Here we look at 6 films that contain barium. For each one, the minimum direct gap, electron affinity and ionisation energy were calculated with RPBE, using VASP. Before these calculations, the crystal structures were relaxed with a different method, PBEsol.

| crystal | crystal structure | film | minimum direct gap (eV) | electron affinity (eV) | ionisation energy (eV) |
|---|---|---|---|---|---|
| BaSiN2(001) | Cmce | 11.3 Å | 2.0 | 1.19 | 3.107 |
| BaIF(100) | P4/nmm | 13.8 Å | 3.6 | 1.45 | 5.072 |
| BaNaBi(10-10) | P-62m | 22.3 Å | 0.4 | 2.21 | 2.569 |
| BaCa2As2(100) | Cmc2_1 | 9.3 Å | 0.6 | 2.39 | 2.938 |
| Ba2LaTaO6(010) | C2/m | 12.1 Å | 2.3 | 2.44 | 4.753 |
| BaSeS3(001) | P2_1/m | 13.6 Å | 1.2 | 3.63 | 4.830 |

The largest electron affinity in this table is that of BaSeS3(001), 3.63 eV, while the smallest is that of BaSiN2(001), 1.19 eV. For these crystals, the minimum direct gap and the electron affinity do not appear to be related in any clear way.